### Computed density of states near the Fermi level and distance to the site's neighbours of point defects in crystals that contain calcium

The table lists the density of states near the Fermi level and distance to the site's neighbours of 10 point defects in crystals that contain calcium. I calculated all values with PBE in Quantum ESPRESSO.

| crystal | crystal structure | defect | DOS within 0.4 eV of the Fermi level (states/eV per atom) | mean distance to neighbours (Å) |
|---|---|---|---|---|
| Sr5Ca3 | I4/mmm | Ba-doped, cell of 32 atoms | 1.292 | 4.2186 |
| CaCo2As2 | I4/mmm | 25% Ge | 0.681 | 2.3416 |
| Ca2Mg3Si | R-3m | Sb-doped, cell of 24 atoms | 0.614 | 3.1503 |
| CaFe2As2 | I4/mmm | 25% Ru | 0.613 | 2.3966 |
| CaPt2 | cubic Laves | 6.25% Au | 0.601 | 2.7578 |
| CaAl2 | cubic Laves | 6.25% La | 0.540 | 3.3622 |
| CaLiCu4 | Cmmm | 25% Zr, +0.5% biaxial strain in the (100) plane | 0.497 | 3.1389 |
| Ca2P | R-3m | 25% O, −1% biaxial strain in the (0001) plane | 0.485 | 2.5865 |
| CaIn2 | P6_3/mmc | La-doped, cell of 36 atoms | 0.251 | 3.5600 |
| CaCuO2 | P4/mmm | 12.5% Ag | 0.180 | 2.0672 |

Across the table, the distance to the site's neighbours and the density of states near the Fermi level vary without a clear pattern between them. In this set, Ba-doped Sr5Ca3 has the largest distance to the site's neighbours and CaCuO2 with 12.5% Ag the smallest distance to the site's neighbours, with values of 4.2186 Å and 2.0672 Å.